### Table of formation energy, lattice parameter a and minimum optical phonon frequency for crystals with the half-Heusler structure that contain bismuth

Formation energy, lattice parameter a and minimum optical phonon frequency, calculated with SevenNet-0 in SevenNet, for 7 crystals with the half-Heusler structure that contain bismuth. Values are below.

| crystal | formation energy (eV/atom) | a (Å) | min. optical phonon at Γ (cm⁻¹) |
|---|---|---|---|
| MgHgBi | -0.061 | 7.02 | 74.20 |
| MgCuBi | -0.119 | 6.46 | 116.75 |
| LiMgBi | -0.237 | 6.61 | 103.39 |
| YRuBi | -0.454 | 6.63 | 120.46 |
| YNiBi | -0.697 | 6.50 | 125.42 |
| YPdBi | -0.948 | 6.74 | 116.60 |
| YPtBi | -1.039 | 6.75 | 102.21 |

For minimum optical phonon frequency, YNiBi is at the top with 125.42 cm⁻¹ and MgHgBi at the bottom with 74.20 cm⁻¹. Most crystals here follow one pattern. The higher the minimum optical phonon frequency, the smaller the lattice parameter a. A few break it.

YRuBi is an exception with respect to MgCuBi. Its minimum optical phonon frequency is higher (120.46 cm⁻¹ against 116.75 cm⁻¹), but its lattice parameter a is larger (6.63 Å against 6.46 Å). The 4 crystals that contain yttrium average 116.17 cm⁻¹ in minimum optical phonon frequency. The others average 98.11 cm⁻¹.